## Crystals that contain chromium: calculated elastic constant C33, longitudinal speed of sound and elastic constant C13

Below are the calculated elastic constant C33, longitudinal speed of sound and elastic constant C13 of 11 crystals that contain chromium. All values come from SevenNet-0 calculations in SevenNet.

| crystal | C33 (GPa) | longitudinal speed of sound (km/s) | C13 (GPa) |
|---|---|---|---|
| CrMoB2 (I4_1md) | 425.3 | 7.44 | 259.8 |
| TaCrC2 (R-3m) | 307.7 | 5.96 | 190.8 |
| ZrTiCrN3 (I4mm) | 286.6 | 7.82 | 187.2 |
| Zr2Cr2SiC3 (P3m1) | 294.6 | 7.39 | 178.0 |
| Ta3NbCr2C6 (P3) | 380.6 | 5.40 | 168.7 |
| TiTa3Cr2C6 (P3) | 344.4 | 5.12 | 144.0 |
| HfCrC2 (R-3m) | 343.5 | 5.78 | 143.6 |
| TiNbCrN3 (P3m1) | 158.9 | 5.93 | 117.3 |
| ZnCrGaFe (P4mm) | 150.1 | 4.87 | 106.4 |
| MnCr2Sb3 (P-3m1) | 98.1 | 4.13 | 57.6 |
| MnCr2As3 (P-3m1) | 98.8 | 4.11 | 46.0 |

As a tendency, the elastic constant C13 is higher for the crystals with a higher longitudinal speed of sound. TiNbCrN3 does not follow this tendency: its longitudinal speed of sound is higher than that of Ta3NbCr2C6 (5.93 km/s compared with 5.40 km/s), yet its elastic constant C13 is lower (117.3 GPa compared with 168.7 GPa).